For 10 films with (11-20) faces, we calculated the surface energy and mean nearest-neighbour distance with PET-OMat-S, using UPET. The results are given below.

\begin{tabular}{lrrrr}
\hline
crystal & crystal structure & film & surface energy (J/m²) & mean nearest-neighbour distance (Å) \\
\hline
Al3Ni(11-20) & R-3m & 5.7 Å & 1.21 & 2.487 \\
NiCu(11-20) & WC type & 8.6 Å & 2.09 & 2.425 \\
GaAlSb2(11-20) & P3m1 & 8.8 Å & 0.45 & 2.671 \\
FeNiTe2(11-20) & P-3m1 & 7.8 Å & 0.25 & 2.542 \\
Pt(11-20) & hcp & 9.7 Å & 1.64 & 2.646 \\
FeNiPt(11-20) & P3m1 & 4.0 Å & 2.12 & 2.453 \\
MnBi(11-20) & NiAs type & 8.4 Å & 0.73 & 2.821 \\
MnCu(11-20) & R-3m & 9.0 Å & 1.74 & 2.521 \\
Cd2SeS(11-20) & R-3m & 4.0 Å & 0.30 & 2.542 \\
B2PN(11-20) & P3m1 & 7.2 Å & 0.02 & 1.629 \\
\hline
\end{tabular}

Values of the surface energy lie between 0.02 J/m², for B2PN(11-20), and 2.12 J/m², for FeNiPt(11-20). Across these crystals, the mean nearest-neighbour distance does not follow the surface energy in any clear way.